### Crystals that contain gold: volume per atom, minimum direct gap and density

This section reports calculated volume per atom, minimum direct gap and density for 9 crystals that contain gold. All values come from r2SCAN calculations carried out in the unnamed plane-wave code.

```
crystal       structure  volume per atom (Å³)  minimum direct gap (eV)  density (g/cm³)
Li4CuAuSb2          R3m                 16.61                      0.2            6.647
BeAu2SnS4           I-4                 20.83                      0.3            6.475
NbAuN2             R-3m                 13.37                      0.4            9.870
CsAuI3           I4/mmm                 42.86                      0.8            5.506
LiAuO              Fddd                 12.87                      1.0            9.455
CdAgAuSiS4          I-4                 22.06                      1.1            5.397
ZnAu2SiSe2S2         C2                 22.32                      1.2            6.596
InAuO2         P6_3/mmc                 14.75                      1.4            9.676
ZnAu2O4        I4_1/amd                 14.17                      1.8            8.762
```

The density ranges from 5.397 g/cm³ for CdAgAuSiS4 up to 9.870 g/cm³ for NbAuN2. There is a general tendency for the volume per atom to be smaller where the density is higher, although the pattern is not strict. NbAuN2 and LiAuO illustrate an exception: the density of NbAuN2 (9.870 g/cm³) is higher than that of LiAuO (9.455 g/cm³), but the volume per atom of NbAuN2 (13.37 Å³) is larger than that of LiAuO (12.87 Å³). Despite occupying more volume per atom, NbAuN2 is denser than LiAuO, since its average atomic mass of 79.5 u exceeds the 73.3 u of LiAuO by enough to outweigh the difference in volume. Among the crystals that contain oxygen, 3 in all, the mean density comes to 9.298 g/cm³, whereas the other entries give a mean of 6.748 g/cm³.